The mean nearest-neighbour distance, density and band gap below are computed values. We got them with MS2 in GPAW 26.7.0, for 16 crystals that contain tellurium. One column doesn't come from the calculations: the mean atomic mass. You get that from the formula.

\begin{tabular}{lrrrr}
\hline
crystal & mean nearest-neighbour distance (Å) & density (g/cm³) & mean atomic mass (u) & band gap (eV) \\
\hline
Mg3Te2Se (P3m1) & 2.682 & 3.6 & 67.85 & 2.54 \\
Li2SnTe3 (Imm2) & 2.726 & 4.4 & 85.90 & 0.74 \\
SrTe (rock salt) & 3.346 & 4.8 & 107.61 & 2.08 \\
MgTe (NiAs type) & 2.960 & 4.9 & 75.95 & 1.12 \\
BeTe (zinc blende) & 2.435 & 5.1 & 68.31 & 2.31 \\
Zn2TeSe (R3m) & 2.494 & 5.6 & 84.33 & 0.89 \\
Zn3Te2Se (P3m1) & 2.535 & 5.6 & 88.39 & 0.95 \\
Cd2TeSe (R3m) & 2.687 & 5.7 & 107.85 & 0.55 \\
CdTe (wurtzite) & 2.810 & 5.8 & 120.00 & 1.06 \\
HfTeF2 (P4/mmm) & 2.237 & 6.1 & 86.02 & 0.25 \\
SnTe (rock salt) & 3.135 & 6.6 & 123.16 & 0.00 \\
Sn2Pb2TeSe2S (P4/mmm) & 2.974 & 7.1 & 121.18 & 0.16 \\
CdTe (NiAs type) & 3.011 & 7.3 & 120.00 & 0.00 \\
SnPbTeSe (P4/mmm) & 3.102 & 7.3 & 133.12 & 0.00 \\
ScRhTe (half-Heusler) & 2.705 & 7.5 & 91.82 & 0.56 \\
SnPbTe2 (R-3m) & 3.160 & 7.5 & 145.28 & 0.19 \\
\hline
\end{tabular}

Put the density next to the band gap. Mostly, when one goes up, the other goes down. The trend isn't perfect. Compare ScRhTe with SnTe. Density: 7.5 g/cm³ and 6.6 g/cm³. Band gap: 0.56 eV and 0.00 eV. So ScRhTe has the higher density, but its band gap is larger. Put BeTe and Li2SnTe3 side by side as well. Density: 5.1 g/cm³ for BeTe, 4.4 g/cm³ for Li2SnTe3. So BeTe is the one with the higher density. Band gap: 2.31 eV for BeTe, 0.74 eV for Li2SnTe3. Here the band gap of BeTe is the larger one. Average the density over the 3 crystals that contain lead. You get 7.3 g/cm³. Over the rest, 5.6 g/cm³.